Crystals of space group R3c: band gap and volume per atom

All values in the table were calculated with vdW-DF-C09 using SIESTA 5.4.2. They cover the band gap and volume per atom of 14 crystals of space group R3c.

| crystal | band gap (eV) | volume per atom (Å³) |
|---|---|---|
| LuAlO3 | 5.1 | 10.014 |
| ScAlO3 | 4.7 | 9.799 |
| LiTaO3 | 3.7 | 10.562 |
| ScGaO3 | 3.7 | 10.746 |
| LiNbO3 | 3.3 | 10.588 |
| LaBiO3 | 3.0 | 16.821 |
| ScBiO3 | 2.8 | 13.510 |
| NaNbO3 | 2.5 | 11.949 |
| AlBiO3 | 2.5 | 10.996 |
| TaAgO3 | 1.8 | 12.066 |
| BiFeO3 | 0.7 | 12.106 |
| SrHgCl3 | 0.0 | 29.849 |
| RuBiO3 | 0.0 | 12.010 |
| SrHgBr3 | 0.0 | 33.875 |

A larger band gap mostly goes with a smaller volume per atom. Compare LaBiO3 and RuBiO3: band gap 3.0 eV and 0.0 eV, volume per atom 16.821 Å³ and 12.010 Å³. Despite the larger band gap, LaBiO3 has the larger volume per atom. The largest volume per atom belongs to SrHgBr3 and the smallest volume per atom to ScAlO3.